The table gives band gap and volume per atom for 10 crystals of space group P2_1/c that contain oxygen, calculated with PBEsol in VASP. Mean atomic mass is not a calculated result. It follows from the formula.

| crystal | band gap (eV) | mean atomic mass (u) | volume per atom (Å³) |
|---|---|---|---|
| NaNiO2 | 0.0 | 28.42 | 9.78 |
| HfWO4 | 0.0 | 71.05 | 11.79 |
| Ba2TaBiO6 | 0.0 | 76.06 | 15.39 |
| VRuO4 | 0.0 | 36.00 | 9.09 |
| HfNbO4 | 0.0 | 55.90 | 12.03 |
| Ca2TaBiO6 | 0.0 | 56.61 | 13.76 |
| Sr2TaBiO6 | 0.0 | 66.12 | 14.73 |
| AuO | 0.2 | 106.48 | 14.50 |
| CaBiO3 | 0.7 | 59.41 | 14.32 |
| AgBO2 | 1.1 | 37.67 | 11.32 |

As a rule, though with exceptions, a crystal with a higher mean atomic mass here also has a larger volume per atom. HfWO4 and Ca2TaBiO6 are an exception. The mean atomic mass of HfWO4, 71.05 u, exceeds that of Ca2TaBiO6, 56.61 u, yet the volume per atom of HfWO4 is smaller: 11.79 Å³ against 13.76 Å³.

Band gaps calculated with PBEsol are usually smaller than measured ones.